This table covers mean nearest-neighbour distance and minimum direct gap for 12 films with (11-20) faces. The numbers come from calculations. They were run in GPAW with PBE.

| crystal | crystal structure | film | mean nearest-neighbour distance (Å) | minimum direct gap (eV) |
|---|---|---|---|---|
| GeTe(11-20) | – | 13 Å, Ge at the surface | 2.81 | 0.7 |
| InAlN2(11-20) | P3m1 | 8.3 Å | 1.93 | 0.9 |
| Ga3SbAs2(11-20) | P3m1 | 8.4 Å | 2.52 | 1.0 |
| ZrSiC2(11-20) | P6_3mc | 8.3 Å | 1.94 | 1.0 |
| Si2GeC(11-20) | R3m | 3.6 Å | 1.95 | 1.1 |
| SnPbSeS(11-20) | R3m | 8.5 Å | 2.72 | 1.2 |
| BaAg2S2(11-20) | P-3m1 | 4.4 Å | 2.59 | 1.2 |
| AlInBiSb(11-20) | R3m | 4.6 Å | 2.73 | 1.3 |
| Al2InSb3(11-20) | P3m1 | 4.5 Å | 2.68 | 1.4 |
| Zn3Te2Se(11-20) | P3m1 | 8.5 Å | 2.53 | 1.7 |
| NaYS2(11-20) | R-3m | 6.0 Å | 2.69 | 1.7 |
| Zn2SeS(11-20) | P3m1 | 9.9 Å | 2.35 | 2.1 |

Compare the mean nearest-neighbour distance with the minimum direct gap. No clear pattern appears. Ga3SbAs2(11-20) and Zn3Te2Se(11-20) are close in mean nearest-neighbour distance, with 2.52 Å and 2.53 Å. They differ clearly in minimum direct gap. The values are 1.0 eV and 1.7 eV.